The table lists the calculated densities of states near the Fermi level of 10 crystals of space group P4/mmm, obtained at the LDA (VWN) level with FLEUR. The atomic positions and cells came from an earlier relaxation with PBE. Unlike the other columns, the mean atomic mass required no calculation beyond the formula.

```
crystal,mean atomic mass (u),DOS within 0.2 eV of the Fermi level (states/eV per atom)
GaBi,139.35,0.5
RuMo,98.51,1.1
IrRuSi2,87.36,0.7
ZrHfB2,72.83,0.6
MnNi,56.82,0.8
Li2PbPN,53.21,0.5
Sr2FePtO6,52.22,0.5
Al4NiPd,45.51,0.5
Sr2TiNbO6,41.20,0.2
LiAs,40.93,0.3
```

Where the mean atomic mass was higher, the density of states near the Fermi level was usually higher too. A counterexample came from GaBi and MnNi: with 139.35 u the mean atomic mass of GaBi was higher than the 56.82 u of MnNi, but its density of states near the Fermi level of 0.5 states/eV per atom was lower than 0.8 states/eV per atom.